This table gives work function and surface energy for 9 films with (11-20) faces. They were computed in Quantum ESPRESSO 7.5 at the PBEsol level.

| crystal | crystal structure | film | work function (eV) | surface energy (J/m²) |
|---|---|---|---|---|
| Al2Sn(11-20) | P6_222 | 11.2 Å | 4.2 | 0.6 |
| Ca2N(11-20) | R-3m | 3.6 Å | 2.1 | 0.7 |
| CaGe2(11-20) | R-3m | 6.0 Å | 3.5 | 0.8 |
| ZnCdNiSn(11-20) | P3m1 | 6.3 Å | 4.5 | 1.0 |
| Ga2CO(11-20) | P3m1 | 9.9 Å | 5.0 | 1.2 |
| AgPt(11-20) | R-3m | 9.7 Å | 4.7 | 1.8 |
| NbGaC2(11-20) | P-3m1 | 5.3 Å | 4.6 | 1.9 |
| CoPd(11-20) | WC type | 8.0 Å | 4.7 | 2.1 |
| Si3SnC4(11-20) | P3m1 | 4.8 Å | 5.0 | 2.4 |

- Splitting the table gives a mean work function of 4.9 eV for the 3 crystals that contain carbon and 4.0 eV for all others.
- Crystals with a larger work function mostly have a higher surface energy as well.
- Ga2CO(11-20) departs from this pattern relative to NbGaC2(11-20). Its work function is larger, 5.0 eV against 4.6 eV, while its surface energy is lower, 1.2 J/m² against 1.9 J/m².